Maximum lasting d-shell moment, Sommerfeld coefficient and maximum instantaneous d-shell moment across crystals of space group Im-3m

Using w2dynamics with PBEsol+DMFT, the maximum lasting d-shell moment, Sommerfeld coefficient and maximum instantaneous d-shell moment were calculated for 7 crystals of space group Im-3m, and the results are collected below. All calculations start from geometries previously relaxed with r2SCAN. DMFT describes the paramagnet at 600 K.

| crystal | max. lasting moment of a d shell (μB) | Sommerfeld coefficient γ (mJ/(K²·mol of atoms)) | max. instantaneous moment of a d shell (μB) |
|---|---|---|---|
| AlNi4Ge3 | 0.03 | 1.069 | 0.9 |
| InNi4Ge3 | 0.05 | 1.255 | 1.0 |
| GaNi4Ge3 | 0.04 | 1.074 | 1.0 |
| Ti3W5 | 0.15 | 3.629 | 1.6 |
| Nb3W5 | 0.04 | 1.117 | 1.7 |
| HfV3Co4 | 0.77 | 13.149 | 2.1 |
| Hf3VCo4 | 1.67 | 10.228 | 2.4 |

The table shows a tendency for maximum instantaneous d-shell moment and Sommerfeld coefficient to increase together: where the maximum instantaneous d-shell moment is larger, the Sommerfeld coefficient is mostly larger. The tendency does not hold for Nb3W5 and InNi4Ge3. Although Nb3W5 has a larger maximum instantaneous d-shell moment (1.7 μB, against 1.0 μB for InNi4Ge3), its Sommerfeld coefficient of 1.117 mJ/(K²·mol of atoms) is smaller than the 1.255 mJ/(K²·mol of atoms) of InNi4Ge3. The maximum instantaneous d-shell moment ranges from 0.9 μB for AlNi4Ge3 to 2.4 μB for Hf3VCo4.